Crystals that contain aluminium: calculated band gaps

We calculate the band gaps of 7 crystals that contain aluminium with BLYP, using VASP 6.6.1, and collect the results in the table below. Before these calculations, another method, PBEsol, relaxed the structures. The column with the mean atomic mass follows from the formula and does not depend on the calculations.

```
crystal           mean atomic mass (u)  band gap (eV)
Zr10Al7 (P-31m)                     65           0.00
Al2RhRu (P4/mmm)                    64           0.00
Ti2AlRu (P4/mmm)                    56           0.00
AlIn3N4 (Pm)                        53           0.52
AlGa2AsP2 (P3m1)                    51           1.32
LuZr2AlO7 (Imma)                    45           1.23
GaAlN2 (P4/mmm)                     31           1.04
```

You can see a tendency for the band gap to be smaller where the mean atomic mass is higher. Compare AlGa2AsP2 and GaAlN2: the mean atomic mass is 51 u for AlGa2AsP2 and 31 u for GaAlN2, while the band gap is 1.32 eV and 1.04 eV. So AlGa2AsP2 has the higher mean atomic mass but a larger band gap.